The densities of states near the Fermi level given here for 11 crystals of three elements came from LDA calculations run in Elk 10.4.9. Before these calculations, all structures were relaxed with PBE. The mean atomic mass in the table was not a result of the calculations but followed from the formula.

| crystal | mean atomic mass (u) | DOS within 0.2 eV of the Fermi level (states/eV per atom) |
|---|---|---|
| SnPbBi2 (P3m1) | 185.97 | 0.3 |
| Ni3SnBi (P-6m2) | 100.75 | 0.6 |
| Ta2V3Mo3 (Pmm2) | 100.32 | 1.0 |
| InNi3Bi (P-6m2) | 99.98 | 0.7 |
| GaNi3Bi (P-6m2) | 90.96 | 0.6 |
| AlNi3Bi (P-6m2) | 82.41 | 0.6 |
| Nb2V3Mo3 (Pmm2) | 78.31 | 1.0 |
| ScSi4Sn3 (Pm-3m) | 64.18 | 0.6 |
| CeNiSi2 (Cmcm) | 63.75 | 1.2 |
| CrRuN2 (P3m1) | 45.27 | 0.5 |
| NbSiC2 (P6_3mc) | 36.25 | 0.4 |

Of all entries, CeNiSi2 had the highest density of states near the Fermi level, at 1.2 states/eV per atom, and SnPbBi2 the lowest, at 0.3 states/eV per atom. The mean atomic mass and the density of states near the Fermi level showed no clear relation in this table. The mean atomic mass was about the same for ScSi4Sn3 (64.18 u) and CeNiSi2 (63.75 u), while the density of states near the Fermi level was not: 0.6 states/eV per atom for ScSi4Sn3, 1.2 states/eV per atom for CeNiSi2. The 3 crystals that contain tin had a mean density of states near the Fermi level of 0.5 states/eV per atom, the others one of 0.8 states/eV per atom.